We calculate band gaps for 13 crystals of space group R3m with PBEsol, using CP2K, and list them below. A prior relaxation with r2SCAN supplies the structures used here. The mean atomic mass is not a calculated result. It follows from the formula.

```
crystal       band gap (eV)  mean atomic mass (u)
Al5B2N7                2.91                 18.18
Hf2CN                  0.00                 95.75
Al5B2As7               0.41                 48.64
HfVSiC                 0.00                 67.38
NaAsBrN                0.92                 47.96
MgInAsSe               0.44                 73.25
AlInO3                 2.09                 37.96
CoNi2Ru2Si10           0.00                 43.95
MgZn2CdO4              0.31                 41.43
Ti2Ta2NbC5             0.00                 61.06
InAg3Au                0.00                127.08
Al5B2P7                1.03                 26.67
Ca2ZrHfO6              3.64                 44.59
```

A higher mean atomic mass mostly comes with a smaller band gap. Not every pair follows the rule. The mean atomic mass of MgInAsSe is higher than that of CoNi2Ru2Si10, 73.25 u against 43.95 u, yet its band gap, 0.44 eV, is larger than that of CoNi2Ru2Si10, 0.00 eV. A further exception involves NaAsBrN and MgZn2CdO4. Of the two, NaAsBrN has the higher mean atomic mass (47.96 u versus 41.43 u) and yet the larger band gap (0.92 eV versus 0.31 eV).

Some of these crystals exist only on paper. Whether each can be made lies outside what these calculations show.